# Crystals of space group P-4m2: mean nearest-neighbour distances

The data cover 15 crystals of space group P-4m2. Their mean nearest-neighbour distances were computed in UPET at the PET-MAD-S 1.6 level. The column with the mean atomic mass comes from the formula alone.

| crystal | mean nearest-neighbour distance (Å) | mean atomic mass (u) |
|---|---|---|
| Ca2Si3Pb3 | 3.1519 | 98 |
| Zr2PdSb3 | 2.9167 | 109 |
| In3AuSb2Te2 | 2.7922 | 130 |
| ZnSnSe2 | 2.5896 | 86 |
| GaInAsP | 2.4774 | 73 |
| Ga3InP4 | 2.3913 | 56 |
| B2BiAs | 2.1846 | 76 |
| InBP2 | 2.1780 | 47 |
| LuTaO4 | 2.0682 | 70 |
| LuTaN2F2 | 2.0675 | 70 |
| ZrHf3O8 | 2.0608 | 63 |
| HfMoC2 | 2.0578 | 75 |
| Si3C | 2.0454 | 24 |
| Ni2NCl | 1.9669 | 42 |
| ZrGe3O8 | 1.8596 | 36 |

The largest mean nearest-neighbour distance in the table belongs to Ca2Si3Pb3, at 3.1519 Å. The smallest belongs to ZrGe3O8, at 1.8596 Å. As a rule, a higher mean atomic mass comes with a larger mean nearest-neighbour distance. The trend is clear but not strict. HfMoC2 and Ga3InP4 form an exception. The mean atomic mass of HfMoC2 is 75 u, against 56 u for Ga3InP4. The mean nearest-neighbour distance of HfMoC2 is 2.0578 Å, which is smaller than the 2.3913 Å of Ga3InP4.